# Volume per atom and density of states near the Fermi level for crystals that contain niobium

Below are the volume per atom and density of states near the Fermi level of 17 crystals that contain niobium. These were computed, not measured. We used r2SCAN-L as run in VASP. The mean atomic mass came from the formula alone, not from the calculations.

| crystal | volume per atom (Å³) | mean atomic mass (u) | DOS within 0.2 eV of the Fermi level (states/eV per atom) |
|---|---|---|---|
| ScNbC2 (R-3m) | 11.773 | 40.47 | 0.15 |
| NbN (NiAs type) | 10.726 | 53.46 | 0.19 |
| TiNb2Si2 (P4/mbm) | 15.539 | 57.97 | 0.27 |
| TaNbCN (R3m) | 11.118 | 74.97 | 0.29 |
| NbWSi2C4 (P3m1) | 11.891 | 47.62 | 0.34 |
| Ti2NbGe6 (C222) | 16.033 | 69.38 | 0.36 |
| TaNb3C4 (Pm-3m) | 11.272 | 63.46 | 0.37 |
| NbSi2 (Cmcm) | 15.110 | 49.69 | 0.41 |
| NbGe (P2_13) | 17.077 | 82.77 | 0.44 |
| TaNbGe (I4/mmm) | 17.476 | 115.50 | 0.55 |
| NbV3C4 (Pm-3m) | 9.670 | 36.72 | 0.57 |
| TaNbN (P4/nmm) | 13.203 | 95.95 | 0.57 |
| NbRh3 (Cu3Au type) | 14.710 | 100.41 | 0.59 |
| Ta2NbMo3 (P4/mmm) | 16.813 | 123.78 | 0.68 |
| NbPt (R-3m) | 16.647 | 143.99 | 0.80 |
| NbPt (Pmma) | 16.451 | 143.99 | 0.86 |
| NbPt (CsCl type) | 17.117 | 143.99 | 1.56 |

The highest density of states near the Fermi level belonged to NbPt (CsCl type). It came to 1.56 states/eV per atom. The lowest belonged to ScNbC2, at 0.15 states/eV per atom. A higher density of states near the Fermi level generally went with a higher mean atomic mass. This was a tendency, not a strict rule.

Compare NbV3C4 with TaNbCN. The density of states near the Fermi level of NbV3C4 was 0.57 states/eV per atom, that of TaNbCN was 0.29 states/eV per atom. The mean atomic mass came to 36.72 u and 74.97 u. So the mean atomic mass of NbV3C4 was lower, against the tendency. Among the crystals that contain platinum, 3 in all, the density of states near the Fermi level averaged 1.07 states/eV per atom. The remaining crystals averaged 0.41 states/eV per atom.